### Computed band gap, mean nearest-neighbour distance and energy above the bulk for sheets that contain sulfur

Calculations with r2SCAN+D3(BJ) in VASP provided the band gap, mean nearest-neighbour distance and energy above the bulk of the 8 sheets that contain sulfur listed here.

```
crystal              form  band gap (eV)  mean nearest-neighbour distance (Å)  energy above the bulk (J/m²)
VS2              2 layers            0.0                                 2.34                           0.5
ReMo2Se3S3       2 layers            0.0                                 2.43                           0.5
Hf2TiSe3S3       2 layers            0.5                                 2.52                           0.4
SiSeS            2 layers            0.8                                 2.37                           0.3
In2SeS           4 layers            1.3                                 2.58                           0.3
ZrHfS4           2 layers            1.5                                 2.54                           0.4
HfS2             4 layers            1.5                                 2.54                           0.3
Al8Te2Se3S3  single layer            1.7                                 2.42                           0.2
```

As a tendency, the band gap is smaller for the crystals with a higher energy above the bulk. ZrHfS4 does not follow this tendency: its energy above the bulk is higher than that of SiSeS (0.4 J/m² compared with 0.3 J/m²), yet its band gap is larger (1.5 eV compared with 0.8 eV).